## Calculated density, minimum direct gap and volume per atom of crystals that contain phosphorus

Using rev-vdW-DF2 in CP2K 2026.2, we calculated the density, minimum direct gap and volume per atom of 16 crystals that contain phosphorus, and the results are collected in the table below. The mean atomic mass is given by the formula of each crystal, not by the calculations.

| crystal | structure | mean atomic mass (u) | density (g/cm³) | minimum direct gap (eV) | volume per atom (Å³) |
|---|---|---|---|---|---|
| B2PN | P-6m2 | 16.65 | 2.27 | 0.583 | 12.2 |
| BPO4 | I-4 | 17.63 | 2.81 | 7.526 | 10.4 |
| AlPN2 | C2/m | 21.49 | 2.87 | 1.492 | 12.4 |
| LiZnP | half-Heusler | 34.43 | 3.62 | 1.393 | 15.8 |
| Al3InP3N | Pmm2 | 37.84 | 3.35 | 0.886 | 18.8 |
| Al2AsP | Pmn2_1 | 39.96 | 3.00 | 1.488 | 22.1 |
| SrP2C | R-3m | 40.39 | 2.20 | 0.928 | 30.5 |
| Al5GaAs3P3 | P3m1 | 43.53 | 3.26 | 1.308 | 22.2 |
| Al3InAsP3 | Pmm2 | 45.45 | 3.32 | 1.592 | 22.7 |
| AlGa2AsP2 | C222_1 | 50.55 | 3.87 | 1.404 | 21.7 |
| Al4SbAs2P | Pmm2 | 51.31 | 3.50 | 1.020 | 24.3 |
| Al2Ga2As3P | P-4m2 | 56.14 | 4.08 | 0.959 | 22.9 |
| P2Se5 | Fdd2 | 65.26 | 3.86 | 0.305 | 28.1 |
| BaZn2P2 | P-3m1 | 66.01 | 4.86 | 0.626 | 22.5 |
| K2Sn2SbP | P3m1 | 78.06 | 3.85 | 0.309 | 33.7 |
| PtP2 | Pa-3 | 85.68 | 8.97 | 1.547 | 15.9 |

As a loose trend, the volume per atom is larger in those crystals whose mean atomic mass is higher. One pair that breaks the pattern is PtP2 and SrP2C. Although PtP2 has a higher mean atomic mass (85.68 u, compared with 40.39 u for SrP2C), its volume per atom is smaller (15.9 Å³, compared with 30.5 Å³). Averaged over the 3 crystals that contain nitrogen, the volume per atom is 14.5 Å³. For the others, it is 22.5 Å³.